## Estimated Vickers hardness, birefringence, Poisson's ratio and elastic constant C12 for a set of crystals that contain germanium

The table lists the estimated Vickers hardness, birefringence, Poisson's ratio and elastic constant C12 of 6 crystals that contain germanium, calculated with PBE in VASP.

\begin{tabular}{lrrrrr}
\hline
crystal & structure & estimated Vickers hardness (GPa) & birefringence, extraordinary less ordinary index & Poisson's ratio & C12 (GPa) \\
\hline
Ge3N4 & Fd-3m & 23.9 & 0.000 & 0.201 & 144.2 \\
GeC7 & P-43m & 47.0 & 0.000 & 0.131 & 137.9 \\
SiGe5N8 & F-43m & 26.0 & 0.000 & 0.199 & 152.8 \\
Si3Ge3N8 & R3 & 18.4 & 0.012 & 0.264 & 133.5 \\
Si5GeSnC5 & R3 & 19.0 & 0.041 & 0.185 & 87.1 \\
Si7GeC8 & P3m1 & 27.3 & 0.062 & 0.163 & 101.3 \\
\hline
\end{tabular}

Averaged over the 3 crystals that contain carbon, the birefringence is 0.034, against 0.004 for the others. As a tendency, the birefringence is lower where the elastic constant C12 is higher. Si7GeC8 breaks this tendency: its elastic constant C12 is higher than that of Si5GeSnC5 (101.3 GPa against 87.1 GPa), yet its birefringence is higher (0.062 against 0.041).